## Computed minimum direct gaps across crystals of two elements

For 11 crystals of two elements, I calculated minimum direct gaps with HSE06 in VASP 6.6.1, and the table collects them. Before these runs, all structures were relaxed with LDA. Keep in mind that the mean atomic mass is simply worked out from the formula.

```
crystal  structure  mean atomic mass (u)  minimum direct gap (eV)
PbTe     rock salt                 167.4                    0.971
SiSn          Imm2                  73.4                    0.263
FeAs2         Pnnm                  68.6                    1.612
La2O3        P-3m1                  65.2                    5.491
WO3      ReO3 type                  58.0                    2.594
ZnS       wurtzite                  48.7                    3.744
SrF2      fluorite                  41.9                    9.483
FeS2          Pnnm                  40.0                    2.728
GeO2        rutile                  34.9                    3.885
TiO2        rutile                  26.6                    3.375
BN        wurtzite                  12.4                   10.053
```

The largest minimum direct gap in the table belongs to BN at 10.053 eV, and the smallest to SiSn at 0.263 eV. In general, a larger minimum direct gap goes with a lower mean atomic mass in this table. Not every crystal follows the trend. For La2O3 the minimum direct gap is 5.491 eV, larger than the 2.728 eV of FeS2, and still its mean atomic mass (65.2 u) is higher than that of FeS2 (40.0 u).